**Crystals that contain indium: minimum direct gaps**

The table below lists the minimum direct gaps of 9 crystals that contain indium, which we calculate with LDA in GPAW. We take the structures from an earlier relaxation with PBEsol. The formula gives the mean atomic mass, so no calculation enters it.

\begin{tabular}{lrrr}
\hline
crystal & structure & minimum direct gap (eV) & mean atomic mass (u) \\
\hline
GaInHgTe4 & I-4 & 0.547 & 127.9 \\
ScInAu2S4 & P222\_1 & 1.130 & 85.2 \\
InCd2AgS4 & Pmn2\_1 & 0.551 & 72.0 \\
GaIn2P3 & Imm2 & 0.699 & 65.4 \\
In2O3 & C2/c & 1.207 & 55.5 \\
Al2InAsP2 & Imm2 & 1.144 & 50.9 \\
Ga2InN3 & P3m1 & 0.511 & 49.4 \\
GaInO3 & I4/mcm & 0.505 & 46.5 \\
InAlN2 & P3m1 & 0.676 & 42.5 \\
\hline
\end{tabular}

In2O3 shows the largest minimum direct gap in the table, at 1.207 eV, while GaInO3 has the smallest, at 0.505 eV. In this table, minimum direct gap and mean atomic mass show no clear relation. On average, the minimum direct gap comes to 0.566 eV for the 4 crystals that contain gallium and to 0.942 eV for the rest.